Calculated density and volume per atom of crystals of three elements

The table lists the density and volume per atom of 14 crystals of three elements, calculated with PET-OMAD-S+D3(BJ) in UPET. Mean atomic masses in the table follow from the formulas and are not outputs of the calculations.

| crystal | structure | density (g/cm³) | volume per atom (Å³) | mean atomic mass (u) |
|---|---|---|---|---|
| Mo2Se3S | P-6m2 | 7.1 | 18.0 | 76.8 |
| ZnCdTe2 | P-4m2 | 6.0 | 29.9 | 108.2 |
| Zn6Te5Se | P3m1 | 5.9 | 26.1 | 92.4 |
| Cd5TeS4 | R3m | 5.3 | 25.6 | 81.8 |
| Sr3MgO4 | Pm-3m | 4.9 | 15.0 | 43.9 |
| GaAlN2 | Cm | 4.8 | 10.7 | 31.2 |
| CdZnS2 | R3m | 4.7 | 21.3 | 60.5 |
| Al4GaSb5 | Imm2 | 4.7 | 28.1 | 78.6 |
| Mg3CdTe4 | Amm2 | 4.3 | 33.7 | 87.0 |
| Al4Se3S3 | P2/m | 3.9 | 18.7 | 44.1 |
| Al6GaN7 | R3m | 3.7 | 10.4 | 23.5 |
| Al7GaN8 | Pm | 3.7 | 10.4 | 23.2 |
| AlB2N3 | I-4m2 | 3.5 | 7.2 | 15.1 |
| Mg5SeS4 | R3m | 2.4 | 22.5 | 32.9 |

On the whole, the mean atomic mass increases with the density, though the trend admits exceptions. Take Sr3MgO4 and Mg3CdTe4. The density of Sr3MgO4 is higher, 4.9 g/cm³ against 4.3 g/cm³, but its mean atomic mass, 43.9 u, is lower than that of Mg3CdTe4, 87.0 u. Density is mean atomic mass divided by volume per atom, so the larger volume per atom of Mg3CdTe4, 33.7 Å³ against 15.0 Å³ for Sr3MgO4, makes it the less dense of the two despite its heavier atoms.